**Computed density of states near the Fermi level, mean nearest-neighbour distance and work function of films that contain nickel**

Calculations with VASP at the PBEsol level supply the density of states near the Fermi level, mean nearest-neighbour distance and work function of the 9 films that contain nickel assembled in the table.

| crystal | crystal structure | film | DOS within 0.2 eV of the Fermi level (states/eV per atom) | mean nearest-neighbour distance (Å) | work function (eV) |
|---|---|---|---|---|---|
| Ni4Te3S(10-10) | – | 14 Å, S at the surface | 0.663 | 2.5314 | 5.313 |
| FeNi2Pt(110) | Pmmm | 4.2 Å | 1.066 | 2.4371 | 5.228 |
| TaNi2(001) | I4/mmm | 15.6 Å | 0.580 | 2.5526 | 5.161 |
| ZnBeFe2Ni2Si2(110) | – | 8 Å, Zn at the surface | 0.606 | 2.2957 | 4.850 |
| Fe2Ni(110) | I4/mmm | 6.9 Å | 1.090 | 2.4205 | 4.567 |
| MgNiTe4(001) | P2_1/c | 13.4 Å | 0.456 | 2.6056 | 4.530 |
| Al4Ni3(110) | C2/m | 10.9 Å | 0.501 | 2.3604 | 4.332 |
| FeNi(100) | Pmmn | 5.0 Å | 1.231 | 2.3811 | 4.322 |
| Y2AlNi2(100) | Immm | 8.3 Å | 0.882 | 2.5630 | 3.627 |

The work function spans the range from 3.627 eV for Y2AlNi2(100) to 5.313 eV for Ni4Te3S(10-10). No consistent connection between the density of states near the Fermi level and the work function emerges from these data.